# Computed longitudinal speed of sound, basal-plane thermal expansion coefficient at 300 K and elastic constant C13 of crystals that contain gallium

I ran PBEsol calculations in VASP 6.6.1 for 7 crystals that contain gallium, and the table gives the resulting longitudinal speed of sound, basal-plane thermal expansion coefficient at 300 K and elastic constant C13.

```
crystal   structure  longitudinal speed of sound (km/s)  basal-plane thermal expansion coefficient at 300 K (×10⁻⁶/K)  C13 (GPa)
CaGaSnH        P3m1                                4.32                                                         14.84      21.25
Ga2SbAs         R3m                                4.39                                                          7.42      29.12
Ga3AlAs4        R3m                                5.09                                                          5.84      34.28
Ga2PN         P-4m2                                6.44                                                          6.46      88.12
Sc2GaN3       P-3m1                                8.40                                                          8.76     102.84
GaAuO2     P6_3/mmc                                4.94                                                          9.30     113.87
Sc3GaN4      I4/mmm                                9.00                                                         13.05     132.61
```

As a rule, though not without exceptions, a higher longitudinal speed of sound goes together with a higher elastic constant C13 in this table. One departure from the trend: Ga2PN has a higher longitudinal speed of sound than GaAuO2 (6.44 km/s versus 4.94 km/s), while its elastic constant C13 is lower (88.12 GPa versus 113.87 GPa). A mean longitudinal speed of sound of 7.95 km/s is found for the 3 crystals that contain nitrogen, compared with 4.69 km/s for the remainder. Of the crystals listed, Sc3GaN4 has the highest longitudinal speed of sound, at 9.00 km/s, while CaGaSnH has the lowest, at 4.32 km/s.